# Crystals of space group P2 that contain silicon: calculated density, Poisson's ratio and lattice parameter a

For this part of the work we calculated the density, Poisson's ratio and lattice parameter a of 12 crystals of space group P2 that contain silicon, using PET-MAD-S 1.6 as implemented in UPET 0.3.1, and the results are collected in the table below. The column for mean atomic mass is derived from the formulas alone and required no calculation.

| crystal | mean atomic mass (u) | density (g/cm³) | Poisson's ratio | a (Å) |
|---|---|---|---|---|
| Si10GeSn5 | 59.2 | 4.0 | 0.2610 | 5.787 |
| Si4GeSn3 | 67.6 | 4.4 | 0.2649 | 5.869 |
| TiVMoSi6 | 40.4 | 5.1 | 0.1610 | 4.600 |
| ZrTiMoSi6 | 44.8 | 5.1 | 0.1851 | 4.719 |
| ZrTiNb4Si12 | 47.1 | 5.3 | 0.1657 | 4.798 |
| TiTaVSi6 | 49.8 | 6.1 | 0.1674 | 4.640 |
| HfTiMoSi6 | 54.5 | 6.3 | 0.1779 | 4.701 |
| TiTaMoSi6 | 54.8 | 6.6 | 0.1708 | 4.654 |
| TaSi2Ge2PbC2 | 76.7 | 7.0 | 0.3265 | 4.941 |
| ZrTiTa4Si12 | 66.7 | 7.6 | 0.1713 | 4.771 |
| ZrTaSi2Ge2 | 78.9 | 8.1 | 0.2097 | 5.040 |
| Ta2SiGe2PbC2 | 95.8 | 8.4 | 0.3775 | 5.059 |

Of all the entries, Ta2SiGe2PbC2 shows the highest Poisson's ratio, namely 0.3775, and TiVMoSi6 the lowest, namely 0.1610. In most cases, the crystals whose mean atomic mass is higher are also those whose Poisson's ratio is higher. Against this trend, TiTaMoSi6 combines a higher mean atomic mass than ZrTiMoSi6 (54.8 u versus 44.8 u) with a Poisson's ratio that is lower (0.1708 versus 0.1851). The mean Poisson's ratio of the 5 crystals that contain germanium is 0.2879. The crystals that remain have a mean Poisson's ratio of 0.1713. Although the mean atomic mass of Si4GeSn3 (67.6 u) is very close to that of ZrTiTa4Si12 (66.7 u), the two differ clearly in Poisson's ratio, with 0.2649 against 0.1713.